**Crystals of space group I4/mmm: calculated volume per atom and maximum atomic spin moment**

Using GPAW 26.7.0 at the PBEsol level, the volume per atom and maximum atomic spin moment were computed for 12 crystals of space group I4/mmm, and the table below reports them.

| crystal | volume per atom (Å³) | max. spin moment of an atom (μB) |
|---|---|---|
| Mn3Sn | 13.63 | 2.96 |
| CaCo2As2 | 15.85 | 0.59 |
| Cs2MnF4 | 19.39 | 4.39 |
| AlFeCoNi | 11.34 | 2.64 |
| CeAg2Ge2 | 19.59 | 0.66 |
| MnCd2O4 | 11.22 | 2.50 |
| Co2W | 12.02 | 0.25 |
| K2NiO2 | 19.30 | 1.26 |
| KCo2Se2 | 18.90 | 0.79 |
| Mn3Al | 11.98 | 2.39 |
| K2MnF4 | 16.42 | 4.44 |
| MnCo2Ni4Pt | 11.34 | 3.09 |

Of the crystals in the table, K2MnF4 has the largest maximum atomic spin moment, at 4.44 μB, and Co2W the smallest maximum atomic spin moment, at 0.25 μB. Sorting the table by volume per atom does not bring the maximum atomic spin moment into any recognisable order. A similar volume per atom, 12.02 Å³ for Co2W and 11.98 Å³ for Mn3Al, does not lead to a similar maximum atomic spin moment here: the values are 0.25 μB and 2.39 μB.